The table lists the surface energy and band gap of 18 films that contain phosphorus, as calculated with LDA in VASP 6.6.1.

| crystal | crystal structure | film | surface energy (J/m²) | band gap (eV) |
|---|---|---|---|---|
| Al3AsP2(100) | Imm2 | 3.9 Å | 0.8 | 2.079 |
| Al2In3AsP4(11-20) | R3m | 4.0 Å | 0.7 | 1.803 |
| AlP(10-10) | wurtzite | 13.3 Å | 1.0 | 1.623 |
| Ga2AsP(11-20) | R3m | 3.9 Å | 0.7 | 1.565 |
| GaP(10-10) | wurtzite | 6.6 Å | 0.8 | 1.319 |
| Al5AsP4(11-20) | R3m | 7.8 Å | 1.0 | 1.219 |
| Ba2PCl(11-20) | R-3m | 9.1 Å | 0.7 | 1.012 |
| InP(110) | zinc blende | 10.3 Å | 0.8 | 0.911 |
| Ga3SbAsP(100) | Imm2 | 10.1 Å | 0.8 | 0.340 |
| Al3As2P(100) | I-4m2 | 5.9 Å | 1.0 | 0.269 |
| AlGa4P5(11-20) | R3m | 5.7 Å | 1.1 | 0.265 |
| NbP(110) | I4_1md | 8.2 Å | 2.6 | 0.000 |
| Ga2SbP(11-20) | R3m | 6.1 Å | 0.7 | 0.000 |
| WP(100) | Pnma | 11.4 Å | 2.6 | 0.000 |
| Ta2AsP(010) | Imm2 | 6.7 Å | 2.9 | 0.000 |
| MnRhP4(110) | P2/m | 9.7 Å | 1.7 | 0.000 |
| WP2(010) | Cmc2_1 | 11.1 Å | 1.8 | 0.000 |
| MoP(10-10) | NiAs type | 8.3 Å | 1.9 | 0.000 |

The 6 crystals that contain aluminium have a mean band gap of 1.210 eV, against 0.429 eV for the remaining crystals. Crystals with a higher surface energy mostly have a smaller band gap. Not all crystals follow this pattern. For AlP(10-10), the surface energy is 1.0 J/m² and thus higher than the 0.7 J/m² of Ga2SbP(11-20), while the band gap of AlP(10-10) (1.623 eV) is larger than that of Ga2SbP(11-20) (0.000 eV).